## Table: band gap, electron affinity and ionisation energy of sheets that contain zinc

The table lists the band gap, electron affinity and ionisation energy of 6 sheets that contain zinc, calculated with HSE06@PBE in GPAW 26.7.0. Before the present calculations, each structure was relaxed with PBEsol.

```
crystal	band gap (eV)	electron affinity (eV)	ionisation energy (eV)
ZnWO4	5.572	3.40	8.98
ZnSnI6	1.690	5.03	6.72
ZnSiBr6	3.618	3.96	7.58
ZnBr2	4.739	3.03	7.77
ZnSnBr6	3.217	4.71	7.92
ZnSnCl6	4.543	4.41	8.95
```

In general, a higher ionisation energy goes with a larger band gap in this table. The tendency does not hold for ZnSnBr6 and ZnSiBr6. Although ZnSnBr6 has a higher ionisation energy (7.92 eV against 7.58 eV), its band gap is smaller (3.217 eV against 3.618 eV). The largest and smallest values of ionisation energy are found for ZnWO4 (8.98 eV) and ZnSnI6 (6.72 eV) respectively.